The numbers in this table are calculated, not measured: formation energy and mean nearest-neighbour distance for 13 crystals that contain tin, from revPBE+D3(BJ) runs in CP2K 2026.2. Mean atomic mass is worked out from the formula, not computed in the runs.

| crystal | structure | formation energy (eV/atom) | mean nearest-neighbour distance (Å) | mean atomic mass (u) |
|---|---|---|---|---|
| Si3Ge2SnC2 | P3m1 | 0.4299 | 2.061 | 46.5 |
| Rb2GeSnIBr5 | Pmmm | -1.3536 | 3.055 | 88.9 |
| Rb2SnPbIBr5 | Pmmm | -1.4107 | 3.161 | 102.3 |
| SnS2 | CdI2 type | -0.5710 | 2.587 | 60.9 |
| BaGe2Sn | Cmcm | -0.4232 | 2.925 | 100.3 |
| Rb2CdSnIBr5 | Pmmm | -1.4143 | 3.062 | 92.8 |
| SnPbAs2 | R3m | 0.1393 | 2.660 | 118.9 |
| GeSnAsP | Cm | -0.0199 | 2.537 | 74.3 |
| CaGe2Sn2 | P-3m1 | -0.2640 | 2.845 | 84.6 |
| Ge2SnPbAs2P2 | Cm | 0.0246 | 2.552 | 85.4 |
| Rb2SnPbI6 | P4/mmm | -1.2500 | 3.370 | 125.8 |
| Si5Sn2C | Cmm2 | 0.3647 | 2.187 | 48.7 |
| MgSnS2 | P4/mmm | -1.0332 | 2.746 | 51.8 |

Roughly speaking, formation energy runs against mean nearest-neighbour distance: a larger mean nearest-neighbour distance mostly goes with a lower formation energy. Compare BaGe2Sn with MgSnS2: mean nearest-neighbour distance is 2.925 Å and 2.746 Å, formation energy is -0.4232 eV/atom and -1.0332 eV/atom. So BaGe2Sn has the larger mean nearest-neighbour distance but the higher formation energy. The formation energy runs from -1.4143 eV/atom for Rb2CdSnIBr5 up to 0.4299 eV/atom for Si3Ge2SnC2.